### The maximum atomic spin moment and band gap of selected crystals that contain oxygen, as calculated

What follows is a table of maximum atomic spin moment and band gap for 9 crystals that contain oxygen, computed with GPAW at the revPBE level. The calculations start from crystal structures that had previously been relaxed with PBEsol.

| crystal | max. spin moment of an atom (μB) | band gap (eV) |
|---|---|---|
| MnFeP2O6 (R3m) | 4.0 | 0.162 |
| La2AlFeO6 (C2/m) | 4.0 | 0.565 |
| GaFeP2O6 (R3m) | 3.9 | 0.507 |
| BaTiFe2O6 (R3) | 3.7 | 0.838 |
| SrCaMn2O5 (Pmmm) | 3.1 | 0.000 |
| MgCoO2 (Pmc2_1) | 2.3 | 0.373 |
| FeO (P4_2/mmc) | 1.9 | 0.000 |
| Sr2VSbO6 (P4/mmm) | 1.4 | 0.000 |
| Ni2SeO (P4/mmm) | 0.9 | 0.000 |

In general, the band gap follows the maximum atomic spin moment: where the maximum atomic spin moment is larger, the band gap is usually larger too. One departure from this trend is MnFeP2O6: its maximum atomic spin moment of 4.0 μB is larger than that of BaTiFe2O6 (3.7 μB), yet its band gap, 0.162 eV, is smaller than the 0.838 eV of BaTiFe2O6. Taken together, the 5 crystals in the table that contain iron reach a mean band gap of 0.414 eV, while the others average 0.093 eV.